# Table of densities for crystals of two elements

We calculate the densities of 10 crystals of two elements. We use PBE and run the calculations in VASP. The table below shows the results. Mean atomic mass is a property of the formula. It is not an output of the calculations.

\begin{tabular}{lrr}
\hline
crystal & mean atomic mass (u) & density (g/cm³) \\
\hline
VSi (CsCl type) & 39.51 & 5.00 \\
GaO5 (P-3m1) & 24.95 & 4.07 \\
ZrH (P4\_2/mmc) & 46.12 & 5.84 \\
Al3Cl (ReO3 type) & 29.10 & 1.21 \\
FeCo3 (P-6m2) & 58.16 & 8.77 \\
Ba4N (Pm-3m) & 112.67 & 4.42 \\
Ta3Ag (P6\_3/mmc) & 162.68 & 14.92 \\
NaAl6 (Im-3m) & 26.41 & 1.38 \\
CoC (rock salt) & 35.47 & 7.37 \\
Zn6O (R-3) & 58.33 & 6.68 \\
\hline
\end{tabular}

The table shows a trend. The density is usually higher in crystals whose mean atomic mass is higher. An exception is Ba4N against CoC: Ba4N has the higher mean atomic mass of the two (112.67 u against 35.47 u), yet its density of 4.42 g/cm³ is lower than that of CoC (7.37 g/cm³). Why is Ba4N less dense than CoC when its atoms are heavier? The volume per atom of Ba4N is 42.3 Å³, while that of CoC is 8.0 Å³. Since density is mass divided by volume per atom, this larger volume outweighs the larger mass. Al3Cl and GaO5 give one more counterexample. Here Al3Cl has the higher mean atomic mass: 29.10 u versus 24.95 u. But the density of Al3Cl is 1.21 g/cm³, and that value is lower than the 4.07 g/cm³ of GaO5. The atoms of Al3Cl are heavier, yet Al3Cl is the less dense crystal. They take up more room: 40.1 Å³ per atom against 10.2 Å³ for GaO5. Density is mean atomic mass over volume per atom, so the larger volume decides the matter. The density ranges from 1.21 g/cm³ for Al3Cl to 14.92 g/cm³ for Ta3Ag.